The density of states near the Fermi level and net spin moment per atom of crystals of two elements from calculation

Each row of the table is one of 9 crystals of two elements. The columns give the density of states near the Fermi level and net spin moment per atom. All entries were obtained with PBEsol in FLEUR. Before these calculations, all structures were relaxed with LDA.

```
crystal,structure,DOS within 0.2 eV of the Fermi level (states/eV per atom),net moment per atom (μB)
FeO,rock salt,0.700,2.0
Ni6Pt,C2/m,1.573,0.6
TmHg,CsCl type,4.182,0.6
MnFe,CsCl type,1.073,1.5
FeNi,CsCl type,1.539,1.7
CoAg,WC type,1.153,0.8
GdN,rock salt,0.069,3.5
FeCo,CsCl type,0.768,2.2
Fe4C,Pm-3m,1.196,1.5
```

The net spin moment per atom and the density of states near the Fermi level tend to move in opposite directions. This holds for most entries. An exception appears with FeNi and CoAg. With 1.7 μB, FeNi has the larger net spin moment per atom, while CoAg has 0.8 μB. The density of states near the Fermi level of FeNi, 1.539 states/eV per atom, is higher than the 1.153 states/eV per atom of CoAg.